### Calculated values: density and volume per atom of crystals that contain oxygen

The following 14 crystals that contain oxygen are shown with density and volume per atom. The calculations used PBE and were run in VASP 6.6.1. The mean atomic mass is not a calculated result. It follows from the formula.

| crystal | structure | density (g/cm³) | volume per atom (Å³) | mean atomic mass (u) |
|---|---|---|---|---|
| Cu3O2 | I4/mmm | 6.066 | 12.19 | 45 |
| Sn2PbO3 | P1 | 6.924 | 19.69 | 82 |
| Mg7O | I-43m | 1.658 | 23.30 | 23 |
| NiO2 | C2/m | 4.514 | 11.12 | 30 |
| Zn4SeO3 | P4/mmm | 4.081 | 19.76 | 49 |
| Al6O | Im-3 | 1.677 | 25.17 | 25 |
| Sb3O | I4/mmm | 7.094 | 22.31 | 95 |
| SnO | P-1 | 5.933 | 18.85 | 67 |
| Mg2O | Cmmm | 1.813 | 19.72 | 22 |
| YNb2O5 | P6/mmm | 3.950 | 18.64 | 44 |
| HfO2 | P4_2/mnm | 9.196 | 12.67 | 70 |
| Bi2Te2O | P-3m1 | 8.220 | 27.84 | 138 |
| Cd3O2 | P4mm | 5.648 | 21.71 | 74 |
| KHf2O2 | P6/mmm | 4.832 | 29.42 | 86 |

The density ranges from 1.658 g/cm³ for Mg7O to 9.196 g/cm³ for HfO2. Most pairs of crystals follow one pattern. The one with the higher mean atomic mass also has the higher density. An exception is KHf2O2. It has a higher mean atomic mass than Cu3O2 (86 u and 45 u), yet a lower density (4.832 g/cm³ and 6.066 g/cm³). The lower density of KHf2O2 comes from the room its atoms take. Its volume per atom is 29.42 Å³, against 12.19 Å³ for Cu3O2. This outweighs the heavier atoms of KHf2O2. Density is mean atomic mass divided by volume per atom.